Calculated transverse speed of sound and volume per atom for crystals of three elements

The table lists transverse speed of sound and volume per atom for 10 crystals of three elements. All values were calculated with SevenNet-0 in SevenNet.

| crystal | structure | transverse speed of sound (km/s) | volume per atom (Å³) |
|---|---|---|---|
| ZrTiC2 | P4/mmm | 5.26 | 11.810 |
| Si3PbC4 | R3m | 3.29 | 12.245 |
| Sr2MnO3 | Immm | 2.95 | 15.695 |
| Co2SiGe | P2_1 | 2.92 | 11.657 |
| GaBAs2 | I-42d | 2.46 | 18.143 |
| Hf5GeN8 | Pm | 2.27 | 15.316 |
| MgZnSe2 | R3m | 2.16 | 25.275 |
| YScTe2 | R-3m | 1.88 | 27.501 |
| Zn3Te2Se | P3m1 | 1.77 | 27.567 |
| GaInSb2 | F-43m | 1.55 | 33.276 |

No crystal in the table exceeds GaInSb2 in volume per atom, at 33.276 Å³. None falls below Co2SiGe, at 11.657 Å³. Sort the rows by transverse speed of sound, and the volume per atom mostly falls. Exceptions exist. Take Si3PbC4: its transverse speed of sound, 3.29 km/s, is higher than that of Co2SiGe, 2.92 km/s. Yet its volume per atom, 12.245 Å³, is larger than that of Co2SiGe, 11.657 Å³.